# Crystals of space group P4/mmm and their calculated volume per atom, Poisson's ratio and bulk modulus

The table below lists the volume per atom, Poisson's ratio and bulk modulus of 10 crystals of space group P4/mmm, calculated at the PBEsol level with GPAW 26.7.0.

```
crystal,volume per atom (Å³),Poisson's ratio,bulk modulus (GPa)
Ta2IrW,16.244,0.350,277.5
GaInSe2,22.344,0.347,62.8
ZrHfSiGe,19.240,0.327,124.0
K2PtF4,18.085,0.275,23.1
CaSnTe2,31.328,0.270,44.0
Al3Co2Ir,12.079,0.261,210.4
BaZrSeO2,19.283,0.258,108.0
NbRhIr2,14.492,0.242,323.6
Ca2TeSe,28.365,0.236,45.4
HfNbCN,11.246,0.227,296.5
```

The volume per atom tends to decrease as the bulk modulus increases, so that crystals whose bulk modulus is higher mostly show a smaller volume per atom. For GaInSe2 and K2PtF4 the tendency does not hold. With 62.8 GPa, the bulk modulus of GaInSe2 is higher than the 23.1 GPa of K2PtF4, yet its volume per atom, 22.344 Å³, is larger than 18.085 Å³. Averaged over the 3 crystals that contain iridium, the bulk modulus is 270.5 GPa, compared with 100.5 GPa for the others.